Calculated density and lattice parameter a for crystals of space group Pnnm that contain sulfur

The rows hold 6 crystals of space group Pnnm that contain sulfur. Their density and lattice parameter a are calculated values, obtained with PET-MAD-S 1.6 in UPET. The mean atomic mass was not computed. It is read off the chemical formula.

| crystal | density (g/cm³) | a (Å) | mean atomic mass (u) |
|---|---|---|---|
| OsS2 | 9.0 | 4.55 | 84.78 |
| Bi2SO2 | 8.9 | 3.89 | 96.40 |
| FeS2 | 4.9 | 4.42 | 39.99 |
| Mg3Al2S6 | 2.4 | 6.05 | 29.02 |
| Mg3B2S6 | 2.3 | 5.65 | 26.08 |
| AlS | 2.1 | 5.46 | 29.52 |

Crystals with a higher mean atomic mass tend to have a higher density. Bi2SO2 and OsS2 go against this. Bi2SO2 has the higher mean atomic mass (96.40 u against 84.78 u) but the lower density (8.9 g/cm³ against 9.0 g/cm³). The highest density belongs to OsS2 (9.0 g/cm³), and the lowest density to AlS (2.1 g/cm³).